### Comparing distance to the site's neighbours, change in volume per atom and maximum gap near the Fermi level across point defects in crystals that contain mercury

This table covers 7 point defects in crystals that contain mercury. For each one it gives the distance to the site's neighbours, change in volume per atom and maximum gap near the Fermi level. We calculated these with HSE06, using VASP.

| crystal | crystal structure | defect | mean distance to neighbours (Å) | change in volume (%) | max. gap near the Fermi level (eV) |
|---|---|---|---|---|---|
| HgP2 | P6_3/mmc | 12.5% Ag | 3.42 | 3.8 | 0.237 |
| HgS | zinc blende | 6.25% Cl | 2.91 | 2.7 | 0.340 |
| ZnHgSeS | Cm | 12.5% Au, −3% biaxial strain in the (10-10) plane | 2.54 | 0.8 | 0.835 |
| CuAgHgGeTe4 | I-4 | Cd-doped, cell of 40 atoms | 2.87 | 0.3 | 0.461 |
| Cu2HgSiTe4 | I-42m | Au-doped, cell of 40 atoms | 2.73 | -0.9 | 0.787 |
| MgHgTe2 | I-42d | As-doped, cell of 40 atoms | 2.57 | -1.1 | 1.510 |
| Ag2HgSiTe2Se2 | C2 | Li-doped, cell of 32 atoms | 2.69 | -1.2 | 0.891 |

Crystals with a larger maximum gap near the Fermi level mostly have a smaller distance to the site's neighbours. This is a trend, not a strict rule. As-doped MgHgTe2 and ZnHgSeS with 12.5% Au go against this trend. The maximum gap near the Fermi level of As-doped MgHgTe2 is larger (1.510 eV against 0.835 eV). But its distance to the site's neighbours is larger (2.57 Å against 2.54 Å). The maximum gap near the Fermi level is largest for As-doped MgHgTe2, at 1.510 eV. It is smallest for HgP2 with 12.5% Ag, at 0.237 eV.